### On the elastic constant C11, elastic constant C12 and shear modulus of crystals that contain germanium

We calculated the elastic constant C11, elastic constant C12 and shear modulus of 12 crystals that contain germanium with MACE-MPA-0 in MACE 0.3.16. The table reports the results. The formula alone fixes the mean atomic mass listed in the table.

| crystal | structure | C11 (GPa) | C12 (GPa) | mean atomic mass (u) | shear modulus (GPa) |
|---|---|---|---|---|---|
| Mg4SiGeO8 | F-43m | 271.86 | 101 | 23.3 | 100.99 |
| Si9Ge | I-4m2 | 159.36 | 29 | 32.5 | 47.93 |
| SiGe5N8 | I-4 | 268.54 | 150 | 35.9 | 95.36 |
| Si5Ge5C2 | P3m1 | 119.53 | 61 | 44.0 | 33.00 |
| MnFe2NiGe2 | P3m1 | 240.19 | 107 | 61.8 | 53.54 |
| Zr2Ti2SiGe | P4mm | 144.95 | 109 | 63.1 | 52.74 |
| VPd4Ge | P-6m2 | 206.87 | 163 | 91.5 | 28.40 |
| GeSn | wurtzite | 81.54 | 42 | 95.7 | 22.96 |
| Ta3Co3SiGe2 | P-6 | 291.51 | 161 | 99.2 | 78.14 |
| GeSb7 | R3m | 70.29 | 28 | 115.6 | 10.33 |
| Ge2SnPb | R3m | 59.06 | 27 | 117.8 | 14.41 |
| TaIr6SiGe | P-6 | 357.37 | 324 | 159.4 | 42.52 |

The elastic constant C11 and the shear modulus mostly rise together in this table. TaIr6SiGe and SiGe5N8 form an exception. The elastic constant C11 of TaIr6SiGe (357.37 GPa) is higher than that of SiGe5N8 (268.54 GPa). Even so, the shear modulus of TaIr6SiGe (42.52 GPa) is lower than that of SiGe5N8 (95.36 GPa). The 7 crystals that contain silicon have a mean shear modulus of 64.38 GPa. The others average 25.93 GPa.